Elemental crystals: density and volume per atom

None of the numbers in this table were measured. They are the density and volume per atom of 6 elemental crystals, computed with WC in ABACUS 3.10.1.

```
crystal   density (g/cm³)  volume per atom (Å³)
Mo (bcc)             10.3                  15.4
Cu (fcc)              9.3                  11.3
Ni (fcc)             10.4                   9.4
Zr (bcc)              6.9                  22.0
Li (bcc)              0.6                  20.6
Cs (bcc)              2.0                 112.9
```

There is a general tendency in the table for a higher density to go along with a smaller volume per atom. One exception is Mo. Its density of 10.3 g/cm³ is higher than the 9.3 g/cm³ of Cu, but its volume per atom, at 15.4 Å³, is larger than that of Cu, at 11.3 Å³.

Of the two, Mo is the denser even though its atoms take up more room. The explanation lies entirely in their mass: the atoms of Mo weigh 96 u on average, against 64 u for Cu. Of all the crystals in the table, Ni has the highest density, at 10.4 g/cm³, and Li has the lowest, at 0.6 g/cm³.